**Calculated formation energy, maximum zone-centre phonon frequency without LO shift and longitudinal speed of sound of crystals that contain niobium**

With MACE-MPA-0 in MACE, the formation energy, maximum zone-centre phonon frequency without LO shift and longitudinal speed of sound were calculated for 9 crystals that contain niobium. The table collects the results.

```
crystal	formation energy (eV/atom)	max. phonon at Γ, no LO shift (cm⁻¹)	longitudinal speed of sound (km/s)
HfTi2NbO8 (Cmm2)	-3.166	684.2	6.90
Cs2TaNbO6 (Fm-3m)	-2.435	734.9	6.49
Zr2Ti2NbN5 (C2/m)	-1.574	531.9	7.86
TaNb4N5 (I4/mmm)	-0.955	555.5	6.65
Ta2NbC3 (Immm)	-0.612	627.4	7.31
NbPt2Mo (Pmm2)	-0.475	171.9	5.00
Nb2Mo4N3 (C2/m)	-0.469	487.5	6.40
TaNbMo2 (Cmm2)	-0.066	229.7	5.68
Nb2AlCo (F-43m)	-0.017	296.1	4.87
```

Across the table, a lower longitudinal speed of sound is mostly found in crystals whose formation energy is higher. Against this tendency, Ta2NbC3 has a higher formation energy than Cs2TaNbO6 (-0.612 eV/atom against -2.435 eV/atom) but a higher longitudinal speed of sound (7.31 km/s against 6.49 km/s). NbPt2Mo and Nb2Mo4N3 have nearly the same formation energy (-0.475 eV/atom and -0.469 eV/atom) but clearly different longitudinal speed of sound: 5.00 km/s against 6.40 km/s. Averaged over the 3 crystals that contain molybdenum, the longitudinal speed of sound is 5.69 km/s, against 6.68 km/s for the rest. Of all entries, Zr2Ti2NbN5 has the highest longitudinal speed of sound (7.86 km/s) and Nb2AlCo the lowest (4.87 km/s). These results say nothing about whether each crystal can be made. A number of them exist only on paper.